# Volume per atom and density for crystals with the zinc-blende structure

The table below lists the volume per atom and density of 9 crystals with the zinc-blende structure, calculated with PBE0 in VASP. From the formula alone follows the mean atomic mass, so this column is not a calculated result.

| crystal | volume per atom (Å³) | mean atomic mass (u) | density (g/cm³) |
|---|---|---|---|
| BN | 5.8 | 12.4 | 3.54 |
| MgO | 11.8 | 20.2 | 2.83 |
| HfN | 14.5 | 96.2 | 11.04 |
| BeTe | 22.4 | 68.3 | 5.07 |
| GaF | 22.7 | 44.4 | 3.24 |
| AlAs | 22.9 | 51.0 | 3.70 |
| HgS | 26.1 | 116.3 | 7.40 |
| HgSe | 29.7 | 139.8 | 7.82 |
| PbSe | 40.1 | 143.1 | 5.92 |

In general, a higher density goes with a higher mean atomic mass in this table, though not in every case. One case against the tendency: HfN, with a higher density than PbSe (11.04 g/cm³ against 5.92 g/cm³), has a mean atomic mass of 96.2 u, which is lower than the 143.1 u of PbSe.

Although its atoms are heavier, PbSe is the less dense of the two because they take up more room, 40.1 Å³ per atom against 14.5 Å³ for HfN. Of all entries, HfN has the highest density (11.04 g/cm³) and MgO the lowest (2.83 g/cm³).